**Calculated density of states near the Fermi level, formation energy and mean nearest-neighbour distance of crystals of space group Immm**

Calculations with PBE in CP2K give the density of states near the Fermi level, formation energy and mean nearest-neighbour distance of the 10 crystals of space group Immm shown in the table.

```
crystal   DOS within 0.2 eV of the Fermi level (states/eV per atom)  formation energy (eV/atom)  mean nearest-neighbour distance (Å)
TiNbSi2                                                        0.48                     -0.4655                                2.587
Co2PtSi6                                                       0.29                     -0.4022                                2.346
CoPt2Si6                                                       0.17                     -0.4151                                2.368
TiSi2                                                          0.47                     -0.3644                                2.641
Zr2Ti3N5                                                       0.39                     -1.7681                                2.160
Co2PdSi6                                                       0.29                     -0.3181                                2.345
CuAgBi2                                                        0.42                      0.1704                                2.777
Cd2CuO3                                                        0.15                     -0.7848                                2.066
TiTa2C3                                                        0.30                     -0.8315                                2.198
Zr2HfCN2                                                       0.26                     -1.6041                                2.281
```

Cd2CuO3 has the smallest mean nearest-neighbour distance (2.066 Å), and CuAgBi2 the largest (2.777 Å). The formation energy broadly follows the mean nearest-neighbour distance: crystals whose mean nearest-neighbour distance is larger mostly have a higher formation energy. Although the mean nearest-neighbour distance of TiNbSi2 is larger than that of Co2PdSi6 (2.587 Å against 2.345 Å), its formation energy is lower (-0.4655 eV/atom against -0.3181 eV/atom).